### Crystals of space group P-31m: lattice parameter a and band gap

None of the values in this table are measured. The lattice parameter a and band gap of these 8 crystals of space group P-31m come from RPBE calculations carried out in SIESTA 5.4.2. One column is not a result of the calculations at all: the mean atomic mass is given by the formula.

```
crystal   a (Å)  band gap (eV)  mean atomic mass (u)
NiAs2S6    6.30          0.000                  44.5
NiAs2Se6   6.76          0.000                  75.8
MnAs2O6    4.96          0.569                  33.4
NiAs2O6    4.93          1.034                  33.8
CdAs2O6    5.01          1.447                  39.8
PbAs2O6    5.07          1.925                  50.3
SrSb2O6    5.45          2.388                  47.5
SrAs2O6    5.04          2.806                  37.1
```

The lattice parameter a runs from 4.93 Å for NiAs2O6 up to 6.76 Å for NiAs2Se6. A larger lattice parameter a usually goes with a higher mean atomic mass in this table. This is a tendency, and it has exceptions. A counterexample is NiAs2S6, which has a larger lattice parameter a than PbAs2O6 (6.30 Å against 5.07 Å) and still a mean atomic mass that is lower (44.5 u against 50.3 u).